Results for crystals that contain zinc: density and shear modulus

The table below covers 6 crystals that contain zinc. Its columns give the density and shear modulus. None of these values was measured. They come from PBE calculations in SIESTA.

```
crystal           structure  density (g/cm³)  shear modulus (GPa)
NaZnH3     cubic perovskite            3.016                 29.3
NaZn2CuH6             Fm-3m            3.969                  6.8
La2MgZn              P4/mmm            5.316                 23.6
LuMgZn2             Heusler            7.332                 48.6
HfZnO3                  R3c            8.161                 82.9
ScZn2Au             Heusler            9.485                 40.3
```

The highest density belongs to ScZn2Au (9.485 g/cm³). The lowest density belongs to NaZnH3 (3.016 g/cm³). Compare the shear modulus with the density. On the whole, a higher shear modulus comes with a higher density. The tendency does not always hold. For NaZnH3 the shear modulus is 29.3 GPa, for NaZn2CuH6 it is 6.8 GPa. The density of NaZnH3 is 3.016 g/cm³, which is lower than the 3.969 g/cm³ of NaZn2CuH6.